# Table of densities for crystals of space group P4/mmm

We calculated the densities of 16 crystals of space group P4/mmm. The method was PBE, and the program was VASP. The results are in the table. Unlike the other columns, the mean atomic mass was not computed. It was derived from the formula.

| crystal | mean atomic mass (u) | density (g/cm³) |
|---|---|---|
| Re | 186.2 | 18.1 |
| VTl | 127.7 | 11.4 |
| TlBTe2 | 117.6 | 7.2 |
| GaSb4 | 111.4 | 6.2 |
| SiTe5 | 111.0 | 5.4 |
| SbBr | 100.8 | 6.2 |
| In6O | 100.7 | 6.8 |
| Zn2PbF | 89.2 | 7.4 |
| Pd4B | 87.3 | 7.7 |
| CaZrGe | 68.0 | 3.2 |
| Ga2SbP3 | 59.0 | 5.5 |
| ZrO | 53.6 | 5.9 |
| AlCu2 | 51.4 | 4.4 |
| Al5Cu3 | 40.7 | 4.7 |
| Cr2AlC | 35.7 | 4.6 |
| SiBN | 17.6 | 3.0 |

Of all the crystals, Re reached the highest density: 18.1 g/cm³. SiBN had the lowest density: 3.0 g/cm³. Density and mean atomic mass tended to rise together. A higher density usually came with a higher mean atomic mass. Pd4B went against this. Its density was higher than that of GaSb4 (7.7 g/cm³ against 6.2 g/cm³). Yet its mean atomic mass was lower: 87.3 u against 111.4 u. Why was GaSb4 less dense than Pd4B despite its heavier atoms? Its atoms took up more room, 29.90 Å³ against 18.81 Å³. Density is mean atomic mass divided by volume per atom, so the volume settled it.

With PBE, volumes tend to be a little too large. So densities tend to be a little too low.